Computed maximum atomic spin moments: crystals of space group C2/m

In the table, 11 crystals of space group C2/m are given with their maximum atomic spin moments, which were obtained from PBE calculations in FLEUR MaX-R8.1. The mean atomic mass is derived from the formula of each crystal rather than calculated.

| crystal | max. spin moment of an atom (μB) | mean atomic mass (u) |
|---|---|---|
| Na2IrO3 | 0.50 | 47.7 |
| Ni5Pt | 0.73 | 81.4 |
| Ti3VO8 | 0.78 | 26.9 |
| Sr2HfRuO6 | 1.27 | 55.1 |
| ZrHf2CrC4 | 1.77 | 68.5 |
| MnFe3 | 1.80 | 55.6 |
| Co3Pd | 1.84 | 70.8 |
| Fe2CoNi3Pt2 | 2.98 | 92.1 |
| MnFe2CoNi2Pt2 | 3.19 | 91.6 |
| Mn3Fe2CoPt2 | 3.24 | 90.7 |
| Mn2Fe2CoNiPt2 | 3.30 | 91.2 |

A tendency can be seen for the mean atomic mass to be higher in crystals whose maximum atomic spin moment is larger. An exception is found for MnFe3 and Ni5Pt: the maximum atomic spin moment of MnFe3 is larger (1.80 μB against 0.73 μB), yet its mean atomic mass is lower (55.6 u against 81.4 u). Among the listed crystals, the maximum atomic spin moment is largest for Mn2Fe2CoNiPt2, at 3.30 μB, and smallest for Na2IrO3, at 0.50 μB.